The density, band gap and volume per atom of crystals of space group R-3

The following table summarises calculated density, band gap and volume per atom for 6 crystals of space group R-3, obtained with RPBE in SIESTA. Unlike the other columns, the mean atomic mass does not come from the calculations. It is fixed by the formula of each crystal.

\begin{tabular}{lrrrr}
\hline
crystal & density (g/cm³) & band gap (eV) & mean atomic mass (u) & volume per atom (Å³) \\
\hline
SnSb7 & 6.3 & 0.0 & 121.38 & 32.111 \\
NaTaO3 & 6.1 & 4.6 & 50.39 & 13.812 \\
Al2O3 & 3.6 & 5.5 & 20.39 & 9.337 \\
CaPdF6 & 3.6 & 1.9 & 32.56 & 14.924 \\
CaPdCl6 & 2.9 & 1.0 & 44.90 & 26.117 \\
Si & 2.5 & 0.0 & 28.09 & 18.599 \\
\hline
\end{tabular}

Of the crystals listed, SnSb7 has the largest volume per atom (32.111 Å³), while the smallest volume per atom belongs to Al2O3 (9.337 Å³). Sorting the crystals by band gap reveals a general tendency for the volume per atom to be smaller where the band gap is larger. The trend does not hold for every pair. For CaPdCl6 the band gap is 1.0 eV, larger than the 0.0 eV of Si, but the volume per atom of CaPdCl6 is 26.117 Å³, which is larger than the 18.599 Å³ found for Si.